MACE calculations at the MACE-MPA-0 level supplied the Young's modulus, volume per atom and bulk modulus of the 14 crystals that contain tungsten collected here. Not all of these crystals are known to be makeable. Calculations like these cannot settle that, and some of the crystals exist only on paper.

```
crystal	structure	Young's modulus (GPa)	volume per atom (Å³)	bulk modulus (GPa)
LuWO4	Cmmm	202	13.1	182
Zr2W3N5	R-3m	140	11.2	226
SrWS4	I4_1/a	41	26.4	40
Al3In3WO12	R3	79	11.3	154
W3MoB8	P3m1	487	9.3	333
NbWMo2	Heusler	326	16.4	317
W2MoO9	P-3m1	279	14.4	200
Ta3Pt5W2	P4/mmm	334	16.0	292
TiW3Si2C6	P31m	99	11.9	161
Mn3Co4WP4	Pm	244	11.4	142
TiW2MoSi8	P-1	406	13.5	239
TiWSi4	F222	353	13.7	215
WO3	P4/nmm	240	14.5	174
NbWMoSi6	Fmm2	423	13.8	257
```

Of all the crystals listed, W3MoB8 has the highest Young's modulus (487 GPa) and SrWS4 the lowest Young's modulus (41 GPa). A higher bulk modulus generally goes with a higher Young's modulus here, although individual crystals may not follow it. One pair that goes against it is Zr2W3N5 and Mn3Co4WP4. Although Zr2W3N5 has the higher bulk modulus, 226 GPa compared with 142 GPa, its Young's modulus of 140 GPa is lower than the 244 GPa of Mn3Co4WP4. Averaged over the 5 crystals that contain molybdenum, the Young's modulus comes to 384 GPa. For the others it is 192 GPa.